Maximum atomic spin moment and gap between filled and empty levels across point defects in crystals that contain magnesium, calculated values

I ran r2SCAN0 calculations in VASP for 7 point defects in crystals that contain magnesium and collected their maximum atomic spin moment and gap between filled and empty levels in the table below. All structures used here had already been relaxed with PBE.

| crystal | crystal structure | defect | max. spin moment of an atom (μB) | gap between filled and empty levels (eV) |
|---|---|---|---|---|
| Mg5ZnO6 | C2/m | Mg vacancy (site 2 of 3), cell of 35 atoms | 0.5 | 1.5 |
| MgCdTe2 | P3m1 | Sb-doped, cell of 36 atoms | 0.3 | 1.2 |
| LiMg6GaO8 | P4/mmm | Au-doped, cell of 32 atoms | 0.6 | 2.4 |
| MgZn2O3 | P3m1 | 16.7% N | 0.7 | 0.0 |
| Mg3ZnF8 | Pmmm | Mg vacancy (site 3 of 3), cell of 35 atoms | 0.5 | 0.0 |
| Mg3MnTe4 | P-4m2 | Sb-doped, cell of 32 atoms | 4.5 | 1.8 |
| MgZn3O4 | R3m | Zn vacancy (site 3 of 3), cell of 31 atoms | 0.5 | 1.1 |

Sb-doped Mg3MnTe4 has the largest maximum atomic spin moment in the table, at 4.5 μB, and Sb-doped MgCdTe2 the smallest maximum atomic spin moment, at 0.3 μB. Gap between filled and empty levels and maximum atomic spin moment do not appear to be related in any obvious way here.